**Calculated minimum optical phonon frequency, formation energy and density for crystals of space group P3m1**

The table below lists the minimum optical phonon frequency, formation energy and density of 10 crystals of space group P3m1, all calculated with PBEsol in VASP.

| crystal | min. optical phonon at Γ (cm⁻¹) | formation energy (eV/atom) | density (g/cm³) |
|---|---|---|---|
| AlCuIr2 | 90.17 | -0.1285 | 14.599 |
| InNiAg2 | 63.00 | 0.1377 | 9.830 |
| TaCr3CN3 | 148.07 | -0.6011 | 9.299 |
| AlIn3SbAs3 | 29.09 | -0.1565 | 5.251 |
| AlBiAsP | 35.07 | -0.0590 | 5.234 |
| Zn2TeS | 47.87 | -0.5261 | 5.138 |
| BeGeAs2 | 64.69 | -0.0921 | 4.887 |
| CdS | 22.38 | -0.6194 | 4.835 |
| CaZn2O3 | 53.69 | -1.8836 | 4.476 |
| SrMg2CO | 127.95 | -0.7524 | 3.523 |

No crystal here exceeds AlCuIr2 in density, which reaches 14.599 g/cm³, and none falls below SrMg2CO, at 3.523 g/cm³. The density and the formation energy are broadly linked, in that crystals with a higher density mostly show a higher formation energy. The tendency does not hold everywhere. Compared with BeGeAs2, TaCr3CN3 has a higher density (9.299 g/cm³ against 4.887 g/cm³) but a lower formation energy (-0.6011 eV/atom against -0.0921 eV/atom). Another case of this kind involves AlCuIr2 and AlBiAsP. With a higher density of 14.599 g/cm³ against 5.234 g/cm³ for AlBiAsP, AlCuIr2 might be expected to follow the tendency, yet its formation energy of -0.1285 eV/atom is lower than the -0.0590 eV/atom found for AlBiAsP.